Below are calculated density and volume per atom for 10 crystals that contain silicon. The method throughout is SevenNet-0+D3(BJ), and the code is SevenNet 0.13.0. Unlike the other columns, the mean atomic mass is simply worked out from the formula.

| crystal | density (g/cm³) | volume per atom (Å³) | mean atomic mass (u) |
|---|---|---|---|
| SiO2 (P1) | 1.937 | 17.17 | 20.03 |
| Si3GeO8 (P312) | 2.448 | 16.11 | 23.74 |
| SiGeO4 (P2_1/c) | 5.248 | 8.69 | 27.45 |
| ZrSi2GeO8 (I-4) | 5.169 | 9.32 | 29.00 |
| HfSi6C7 (R3m) | 4.666 | 10.96 | 30.79 |
| Ca3SiO (Pm-3m) | 2.703 | 20.19 | 32.86 |
| Zr3SiO8 (P-4m2) | 5.518 | 10.78 | 35.81 |
| Ca6SiGeO2 (P4/mmm) | 3.046 | 20.34 | 37.32 |
| CdSiGeSnO7 (P1) | 5.273 | 12.71 | 40.35 |
| CdCu2SiTe4 (I-42m) | 5.943 | 27.17 | 97.25 |

- The density ranges from 1.937 g/cm³ for SiO2 up to 5.943 g/cm³ for CdCu2SiTe4.
- If you sort by density, you will see the mean atomic mass climb along with it for most of the crystals, though not for every one.
- An exception to watch for is SiGeO4. Its density of 5.248 g/cm³ is above the 2.703 g/cm³ of Ca3SiO, and still its mean atomic mass (27.45 u) is lower than that of Ca3SiO (32.86 u).
- It may look odd that Ca3SiO is less dense than SiGeO4 while its atoms are heavier. The explanation is the volume per atom: 20.19 Å³ for Ca3SiO against 8.69 Å³ for SiGeO4. Since density is mean atomic mass over volume per atom, the extra room more than makes up for the heavier atoms.